**Crystals that contain hydrogen: density and Young's modulus**

Here we compare 8 crystals that contain hydrogen. We calculate their density and Young's modulus with PBE+D3(BJ), using the unnamed plane-wave code.

```
crystal,structure,density (g/cm³),Young's modulus (GPa)
MgH2O2,P-3m1,2.4,100.8
MgZnH4O4,C2/m,3.2,92.1
LiHO,P4/nmm,1.6,32.6
Li3AgAuH5,Imm2,6.0,45.2
Sc2H3Br3,R32,4.3,90.6
ZnH2O2,P-3m1,4.0,82.5
MgCdH4O4,C2/m,3.8,77.2
LiHO,R3m,1.8,70.0
```

Of all entries, Li3AgAuH5 shows the highest density (6.0 g/cm³), while LiHO (P4/nmm) shows the lowest density (1.6 g/cm³). The density does not follow the Young's modulus in any clear way across these crystals.